### Density and mean nearest-neighbour distance in a set of crystals of space group I4/mcm

To get a feel for how such data can be read, we start from a table of 12 crystals of space group I4/mcm. Their density and mean nearest-neighbour distance were calculated with PET-OMAD-S in UPET.

| crystal | density (g/cm³) | mean nearest-neighbour distance (Å) |
|---|---|---|
| InP | 6.02 | 2.715 |
| ZnSnTe2 | 7.11 | 3.058 |
| BaBe2N2 | 4.60 | 1.903 |
| Ga5Pd | 7.46 | 2.586 |
| CsHF2 | 3.98 | 1.626 |
| TlAgI2 | 7.38 | 3.013 |
| Ti2Fe | 5.83 | 2.492 |
| ZnGeTe2 | 6.75 | 2.858 |
| LiHF2 | 2.49 | 1.416 |
| ZnPbTe2 | 8.05 | 2.854 |
| CaTiO3 | 4.09 | 2.034 |
| InSe | 6.09 | 2.805 |

The mean nearest-neighbour distance and the density generally go up together here: where the mean nearest-neighbour distance is larger, the density is usually higher too. An exception can be found in ZnSnTe2 and ZnPbTe2. With 3.058 Å, ZnSnTe2 has a larger mean nearest-neighbour distance than ZnPbTe2 with 2.854 Å, yet its density (7.11 g/cm³) is lower than the density of ZnPbTe2 (8.05 g/cm³).

We see the same kind of exception when we compare ZnGeTe2 with Ga5Pd. The mean nearest-neighbour distance of ZnGeTe2 is larger, 2.858 Å rather than 2.586 Å, but its density is lower, with 6.75 g/cm³ for ZnGeTe2 and 7.46 g/cm³ for Ga5Pd. The series ZnGeTe2 2.858 Å, ZnSnTe2 3.058 Å, ZnPbTe2 2.854 Å replaces one element by the next one down its group, but the mean nearest-neighbour distance does not change in one direction throughout.